The lattice parameter a, c-axis Drude plasma energy and c-axis product of resistivity and mean free path given here for 11 crystals of space group R3m that contain nitrogen are computed values. They come from PBE calculations carried out with VASP.

| crystal | a (Å) | c-axis Drude plasma energy (eV) | c-axis product of resistivity and mean free path (×10⁻¹⁶ Ω m²) |
|---|---|---|---|
| NbCrCN | 3.0892 | 3.129 | 24.45 |
| TaMoN | 2.9639 | 4.709 | 9.31 |
| TaNbCN | 3.1518 | 4.344 | 20.65 |
| TiCrCN | 3.0045 | 5.282 | 7.01 |
| VWCN | 3.0378 | 2.644 | 28.45 |
| Ga2AsN | 3.6335 | 1.537 | 107.40 |
| ZrCrCN | 3.1809 | 4.704 | 10.36 |
| GaInSbN | 3.9459 | 1.921 | 64.31 |
| TiNbCN | 3.0880 | 4.936 | 13.35 |
| ZrNbCN | 3.2122 | 4.998 | 13.54 |
| HfNbCN | 3.1911 | 4.900 | 14.27 |

- Of all crystals listed, Ga2AsN has the largest c-axis product of resistivity and mean free path (107.40 ×10⁻¹⁶ Ω m²). TiCrCN has the smallest c-axis product of resistivity and mean free path (7.01 ×10⁻¹⁶ Ω m²).
- C-axis product of resistivity and mean free path and c-axis Drude plasma energy tend to move in opposite directions. Where the c-axis product of resistivity and mean free path is larger, the c-axis Drude plasma energy is usually lower.
- An example against the trend is ZrNbCN. Its c-axis product of resistivity and mean free path of 13.54 ×10⁻¹⁶ Ω m² exceeds the 9.31 ×10⁻¹⁶ Ω m² of TaMoN. Its c-axis Drude plasma energy of 4.998 eV is nonetheless higher than that of TaMoN, which is 4.709 eV.